**Results for crystals of space group P4/mmm that contain nickel: Fermi velocities**

For 15 crystals of space group P4/mmm that contain nickel, we calculated the Fermi velocities with r2SCAN, using VASP 6.6.1. The results are collected in the following table. Before these calculations, all structures were relaxed with PBEsol. The mean atomic mass is taken from the formula of each crystal rather than from the calculations.

| crystal | mean atomic mass (u) | mean Fermi velocity (×10⁵ m/s) |
|---|---|---|
| NiPt2W | 158 | 3.0 |
| HfTaNi2 | 119 | 3.6 |
| Zr2NiPt | 109 | 4.2 |
| HfNbNi2 | 97 | 3.3 |
| HfVNi2 | 87 | 2.7 |
| NiCu3 | 62 | 5.5 |
| TiZn2Ni | 59 | 3.6 |
| ZnFe2Ni | 59 | 5.2 |
| FeCo2Ni | 58 | 4.1 |
| Fe2CoNi | 57 | 3.2 |
| Mn2FeNi | 56 | 2.6 |
| NiRuSi2 | 54 | 5.2 |
| V2MnNi | 54 | 2.5 |
| NiMoSi2 | 53 | 5.5 |
| MnNiO2 | 36 | 2.8 |

Going down the group in the series HfVNi2 2.7 ×10⁵ m/s, HfNbNi2 3.3 ×10⁵ m/s, HfTaNi2 3.6 ×10⁵ m/s, the Fermi velocity rises at every step. Knowing the mean atomic mass of a crystal here does not tell you much about its Fermi velocity. The mean atomic mass is almost equal for V2MnNi (54 u) and NiMoSi2 (53 u). Their Fermi velocity differs clearly, with 2.5 ×10⁵ m/s against 5.5 ×10⁵ m/s.